**Calculated volume per atom, formation energy and density for crystals of space group R3m that contain selenium**

This table covers 12 crystals of space group R3m that contain selenium and gives volume per atom, formation energy and density for each. The values come from PET-MAD-S 1.6 calculations run in UPET.

| crystal | volume per atom (Å³) | formation energy (eV/atom) | density (g/cm³) |
|---|---|---|---|
| MgPbSe2 | 32.172 | -0.93 | 5.0 |
| Zn3Cd4Te6Se | 31.351 | -0.59 | 5.6 |
| Hg5Te2Se2S | 31.288 | -0.21 | 7.7 |
| Hg5Se4S | 29.056 | -0.25 | 7.7 |
| CsKPt4Se6 | 27.574 | -0.76 | 7.2 |
| SnPbSeS | 27.105 | -0.55 | 6.7 |
| Cd3Hg2SeS4 | 26.345 | -0.58 | 6.0 |
| Mg3PbTe2Se2 | 25.510 | -1.03 | 5.6 |
| Tl8Te2SeC4S | 25.452 | 0.73 | 8.4 |
| MgZn3CdSe5 | 24.615 | -0.95 | 4.9 |
| MgZn4SeS4 | 20.810 | -1.11 | 3.9 |
| Be3Hg2SeS4 | 19.004 | -0.65 | 5.6 |

The density of Tl8Te2SeC4S is the highest here, at 8.4 g/cm³. That of MgZn4SeS4 is the lowest, at 3.9 g/cm³. Sort the rows by density, and the formation energy mostly rises along with it. One exception is CsKPt4Se6. Its density is higher than that of Zn3Cd4Te6Se, 7.2 g/cm³ against 5.6 g/cm³. Yet its formation energy is lower, -0.76 eV/atom against -0.59 eV/atom. Averaged over the 4 crystals that contain magnesium, the density is 4.8 g/cm³. Over all other crystals it is 6.9 g/cm³.